Results for films that contain vanadium: density of states near the Fermi level, mean nearest-neighbour distance and surface energy

Below are calculated values for 11 films that contain vanadium. The table gives the density of states near the Fermi level, mean nearest-neighbour distance and surface energy, computed with PBEsol in Quantum ESPRESSO.

| crystal | crystal structure | film | DOS within 0.2 eV of the Fermi level (states/eV per atom) | mean nearest-neighbour distance (Å) | surface energy (J/m²) |
|---|---|---|---|---|---|
| VRuO4(100) | Cmmm | 6.5 Å | 0.468 | 1.853 | 1.079 |
| TiVN2(110) | P4/mmm | 6.2 Å | 0.641 | 2.002 | 1.349 |
| V2Al5(100) | P4/mbm | 4.5 Å | 1.406 | 2.582 | 2.143 |
| VPd3(100) | I4/mmm | 5.7 Å | 1.103 | 2.640 | 2.269 |
| VMoN2(11-20) | P-6m2 | 8.5 Å | 0.577 | 2.002 | 2.392 |
| VSiC2(11-20) | P3m1 | 6.2 Å | 0.455 | 1.843 | 2.436 |
| NbV2Si6(001) | C222 | 12.8 Å | 0.654 | 2.482 | 2.459 |
| ScVB2(010) | P2_1/m | 9.2 Å | 0.670 | 2.009 | 2.886 |
| TaVN2(11-20) | P-6m2 | 5.7 Å | 0.526 | 1.992 | 3.254 |
| VCoSi(100) | Pnma | 8.8 Å | 0.794 | 2.306 | 3.479 |
| Ta3V2C5(001) | Immm | 15.3 Å | 0.534 | 2.126 | 3.829 |

No clear link between the surface energy and the mean nearest-neighbour distance appears in these results. Compare VSiC2(11-20) (surface energy 2.436 J/m², mean nearest-neighbour distance 1.843 Å) with NbV2Si6(001) (surface energy 2.459 J/m², mean nearest-neighbour distance 2.482 Å). The surface energies nearly match, the mean nearest-neighbour distances do not. The surface energy is highest for Ta3V2C5(001) (3.829 J/m²) and lowest for VRuO4(100) (1.079 J/m²).